# Calculated density of states near the Fermi level and Fermi velocity for crystals that contain copper

Here we look at 16 crystals that contain copper. For each one, the table gives the density of states near the Fermi level and Fermi velocity as calculated with LDA using CP2K. The structures used here were relaxed beforehand with a different method, PBEsol.

\begin{tabular}{lrr}
\hline
crystal & DOS within 0.2 eV of the Fermi level (states/eV per atom) & mean Fermi velocity (×10⁵ m/s) \\
\hline
ScTiCu2 (P4/mmm) & 1.19 & 2.3 \\
ScVCu2 (P4/mmm) & 1.04 & 2.4 \\
CuPS2 (R3m) & 0.24 & 2.7 \\
ZrCu (CsCl type) & 1.34 & 3.1 \\
CrCuS2 (R3m) & 0.47 & 3.5 \\
Ti2CuAg (P4mm) & 0.58 & 3.9 \\
Zr2Cu (I4/mmm) & 0.59 & 4.2 \\
MnAl2Cu (P4/mmm) & 0.42 & 4.6 \\
MnAlCdCu (P4mm) & 0.41 & 5.0 \\
NiCu3 (C2/m) & 0.51 & 5.2 \\
Cu2PF (R-3m) & 0.32 & 5.9 \\
ZnNiCu2 (P4/mmm) & 0.27 & 6.7 \\
AlNiCu (I4mm) & 0.43 & 6.8 \\
InCu (CsCl type) & 0.39 & 11.3 \\
CuSn (NiAs type) & 0.33 & 11.8 \\
Cu3Sn (Fm-3m) & 0.21 & 12.6 \\
\hline
\end{tabular}

As a general pattern, the Fermi velocity tends to be lower where the density of states near the Fermi level is higher. Some crystals may not follow it. Exceptions do occur, such as NiCu3 compared with CuPS2. With 0.51 states/eV per atom against 0.24 states/eV per atom, NiCu3 has the higher density of states near the Fermi level, but its Fermi velocity (5.2 ×10⁵ m/s) is higher than that of CuPS2 (2.7 ×10⁵ m/s).